**Table of band gap, effective electron mass and volume per atom for crystals of space group P-31m that contain oxygen**

We computed the band gap, effective electron mass and volume per atom of 16 crystals of space group P-31m that contain oxygen at the PBEsol level in VASP, and the table gathers the values. Unlike the calculated values, the mean atomic mass comes from the formula rather than from the calculations.

\begin{tabular}{lrrrr}
\hline
crystal & mean atomic mass (u) & band gap (eV) & electron mass (mₑ) & volume per atom (Å³) \\
\hline
Li3AlGa2O6 & 24 & 4.47 & 0.45 & 8.80 \\
CaTa2O6 & 55 & 4.16 & 1.32 & 13.23 \\
BaCaSb4O12 & 48 & 2.88 & 0.41 & 14.64 \\
SrCaSb4O12 & 45 & 2.86 & 0.40 & 13.99 \\
PbAs2O6 & 50 & 2.19 & 0.35 & 12.78 \\
Al2MoO6 & 27 & 1.68 & 1.64 & 9.31 \\
ScAl5Ag6O12 & 42 & 1.61 & 0.49 & 11.35 \\
ScGaCu2O4 & 38 & 1.58 & 0.61 & 11.78 \\
LiScPb2O6 & 56 & 1.47 & 0.31 & 12.64 \\
Al5GaAg6O12 & 43 & 1.45 & 0.47 & 11.11 \\
Al5InAg6O12 & 45 & 1.35 & 0.46 & 11.50 \\
Tl2MoO6 & 67 & 1.02 & 0.39 & 12.77 \\
AlInAg2O4 & 53 & 0.91 & 0.38 & 12.67 \\
ScGa2In3Cu6O12 & 46 & 0.63 & 0.50 & 12.59 \\
CrIn2O6 & 42 & 0.46 & 1.27 & 11.16 \\
AlIn5Ag6O12 & 60 & 0.45 & 0.32 & 13.97 \\
\hline
\end{tabular}

As a rule, though not a strict one, the volume per atom increases along with the mean atomic mass. Compare LiScPb2O6 and SrCaSb4O12. LiScPb2O6 has the higher mean atomic mass, 56 u against 45 u, yet the volume per atom of LiScPb2O6, at 12.64 Å³, is smaller than the 13.99 Å³ of SrCaSb4O12. A second exception is Tl2MoO6, which has a higher mean atomic mass than BaCaSb4O12 (67 u against 48 u), yet its volume per atom is smaller than that of BaCaSb4O12 (12.77 Å³ against 14.64 Å³). At the top end of the volume per atom values sits BaCaSb4O12 with 14.64 Å³. At the bottom end is Li3AlGa2O6 with 8.80 Å³. The 3 crystals that contain calcium have a mean volume per atom of 13.95 Å³, compared with 11.73 Å³ for the rest.